Listed here are 10 crystals that contain molybdenum together with their net spin moment per atom and formation energy, as calculated in VASP at the r2SCAN level. The mean atomic mass given for each crystal follows from its formula alone.

```
crystal	net moment per atom (μB)	mean atomic mass (u)	formation energy (eV/atom)
HfVMo2O8 (P-4m2)	0.15	45.78	-2.5736
K3MoCl6 (Fm-3m)	0.30	42.59	-1.7925
V3MoSe8 (C2/m)	0.42	73.38	-0.7054
MoBiF6 (R-3)	0.38	52.36	-2.5607
Ta2VMoO6 (R3)	0.30	60.48	-2.3764
HfTi2MoO8 (Imm2)	0.17	41.51	-3.1334
Ag4Mo (I4/m)	0.61	105.49	0.4783
CoIrMo2 (P3m1)	0.34	110.76	0.1307
WMoP2O10 (P4mm)	0.10	35.84	-2.2768
TiV3Mo8 (P-4m2)	0.21	80.69	0.2590
```

The net spin moment per atom ranges from 0.10 μB for WMoP2O10 to 0.61 μB for Ag4Mo. Where the net spin moment per atom is larger, the mean atomic mass is usually higher too, although the relation is not strict. Compare MoBiF6 and TiV3Mo8: the net spin moment per atom is larger for MoBiF6 (0.38 μB as opposed to 0.21 μB), yet the mean atomic mass of MoBiF6 is lower, at 52.36 u against 80.69 u.